### The bulk modulus and elastic constant C13 of crystals of space group P3m1 that contain nickel

For 12 crystals of space group P3m1 that contain nickel, the bulk modulus and elastic constant C13 were calculated with SevenNet-0 using SevenNet 0.13.0, and the results are collected in the following table.

```
crystal,bulk modulus (GPa),C13 (GPa)
ZnInNiAs,82.3,64.05
Mn3Ni2PtSb3,103.7,87.47
Fe2Co5Ni3,173.5,94.20
NiPtRu2,302.4,238.25
Al2NiCuPt,139.8,94.03
InNi2AgBi,87.3,67.17
TiAl2CoNi2,174.6,122.93
Zr3Ni2PdSi3,136.0,127.21
FeCoNi,131.7,64.77
CoNiMoSi6,174.0,154.25
InNi2AuBi,94.9,73.49
NaNiCuS2,47.8,28.10
```

The elastic constant C13 and the bulk modulus broadly rise together. Where the elastic constant C13 is higher, the bulk modulus is usually higher too. The trend does not hold for every pair. For Zr3Ni2PdSi3 the elastic constant C13 is 127.21 GPa, higher than the 94.20 GPa of Fe2Co5Ni3, but the bulk modulus of Zr3Ni2PdSi3 is 136.0 GPa, which is lower than the 173.5 GPa found for Fe2Co5Ni3. Averaged over the 3 crystals that contain platinum, the elastic constant C13 is 139.92 GPa, compared with 88.46 GPa for the others. Whether all of these crystals can be made is not something calculations of this kind can show, and some exist only on paper.